### Crystals that contain zinc: calculated longitudinal speed of sound and density

For 10 crystals that contain zinc, we calculated the longitudinal speed of sound and density with SevenNet-0+D3(BJ), using SevenNet 0.13.0, and collect the results in the following table. No calculation is needed for the mean atomic mass, which follows from the formula.

| crystal | structure | mean atomic mass (u) | longitudinal speed of sound (km/s) | density (g/cm³) |
|---|---|---|---|---|
| ZnCd2HgTe4 | Cm | 125 | 2.900 | 6.289 |
| ZnCdTe2 | Cm | 108 | 3.191 | 5.755 |
| Sr2ZnBiP | P2_1/m | 96 | 3.063 | 5.270 |
| ZnIn2Se4 | Aem2 | 87 | 3.186 | 5.414 |
| ZnGa2SiAs4 | I-42m | 67 | 4.339 | 4.968 |
| Zn4TeSeS2 | P3m1 | 67 | 4.306 | 4.934 |
| MgZnIn4O8 | F-43m | 48 | 5.735 | 6.172 |
| Sr2ZnTeO6 | C2/m | 46 | 5.296 | 6.054 |
| Mg4ZnCdO6 | P2/m | 31 | 6.993 | 5.062 |
| Mg8ZnCdO10 | C2/m | 27 | 7.620 | 4.497 |

At the two ends of the range in longitudinal speed of sound are Mg8ZnCdO10, with 7.620 km/s, and ZnCd2HgTe4, with 2.900 km/s. Looking down the table, one sees that the longitudinal speed of sound mostly runs opposite to the mean atomic mass: crystals with a higher mean atomic mass usually have a lower longitudinal speed of sound.

A comparison of ZnCdTe2 with Sr2ZnBiP runs against this tendency: ZnCdTe2 has a higher mean atomic mass (108 u against 96 u), and yet its longitudinal speed of sound, 3.191 km/s, is higher than the 3.063 km/s of Sr2ZnBiP. The mean longitudinal speed of sound is 6.783 km/s for the 3 crystals that contain magnesium and 3.754 km/s for all other entries.